Ionisation energy and minimum direct gap of films with (100) faces: calculated values

The table lists the ionisation energy and minimum direct gap of 10 films with (100) faces, calculated with PBE in Quantum ESPRESSO 7.5.

```
crystal         crystal structure    film  ionisation energy (eV)  minimum direct gap (eV)
In3SbP2(100)                I-4m2   6.6 Å                   4.691                     0.62
VAlO4(100)                  I-4m2   7.4 Å                   7.970                     1.44
ScInO3(100)                  C2/m  11.5 Å                   6.623                     2.56
HfTiO4(100)                  C2/m  15.4 Å                   6.027                     2.50
CaTa2O6(100)             P4_2/mnm   4.9 Å                   7.751                     3.47
GaAlN2(100)                Pca2_1   5.5 Å                   5.619                     2.37
AlGa2SbP2(100)              I-4m2   8.1 Å                   4.737                     0.82
GaIn2AsP2(100)               Imm2   8.3 Å                   5.176                     1.22
B2Te5(100)                   I4/m  16.0 Å                   4.975                     0.74
YAl3N4(100)                  C2/m  14.8 Å                   3.679                     1.19
```

Among these crystals, the minimum direct gap was largest for CaTa2O6(100), with 3.47 eV, and smallest for In3SbP2(100), with 0.62 eV. Across the table, the ionisation energy and the minimum direct gap mostly increased together. The comparison of VAlO4(100) with ScInO3(100) ran counter to this: an ionisation energy of 7.970 eV against 6.623 eV came with a minimum direct gap of 1.44 eV against 2.56 eV, so the minimum direct gap of VAlO4(100) was smaller. B2Te5(100) and YAl3N4(100) also departed from the trend. Although the ionisation energy of B2Te5(100) (4.975 eV) was higher than that of YAl3N4(100) (3.679 eV), the minimum direct gap of B2Te5(100) was smaller, at 0.74 eV compared with 1.19 eV.